This table gathers change in volume per atom and distance to the site's neighbours for 13 point defects in crystals that contain calcium. All of them came from PET-OMat-S calculations run in UPET 0.3.1.

```
crystal    crystal structure                      defect  change in volume (%)  mean distance to neighbours (Å)
CaCdSeS                 Pmm2                    12.5% Ga                 -1.19                           2.4110
CaSO4                   Cmcm                     16.7% Y                 -1.00                           2.4262
CaC2                    C2/c   N-doped, cell of 24 atoms                 -0.68                           1.1912
Ca3BiN                 Pm-3m                    14.3% Sn                 -0.40                           3.4347
Ba2CaIrO6              Fm-3m  Ru-doped, cell of 40 atoms                 -0.33                           1.9364
Ca2CdHgS4               P3m1                     6.25% P                  0.40                           2.6410
CaPdBN                P4/nmm  Sr-doped, cell of 64 atoms                  0.59                           2.7044
CaCd2C3N6               C2/m                     5.56% O                  0.80                           1.2229
CaF2                fluorite  Ce-doped, cell of 24 atoms                  3.47                           2.4736
CaFe2As2              I4/mmm                      25% Ru                  3.50                           2.4055
CaSnO3                   R-3  Se-doped, cell of 40 atoms                  3.59                           2.6186
CaH2                    Pnma  La-doped, cell of 24 atoms                  3.73                           2.4271
Ca2N                    R-3m                     8.33% C                  3.92                           2.4756
```

The largest change in volume per atom belonged to Ca2N with 8.33% C (3.92 %), the smallest to CaCdSeS with 12.5% Ga (-1.19 %). No clear link between the change in volume per atom and the distance to the site's neighbours emerged from these values. The 3 crystals that contain sulfur had a mean change in volume per atom of -0.60 %, the rest one of 1.82 %.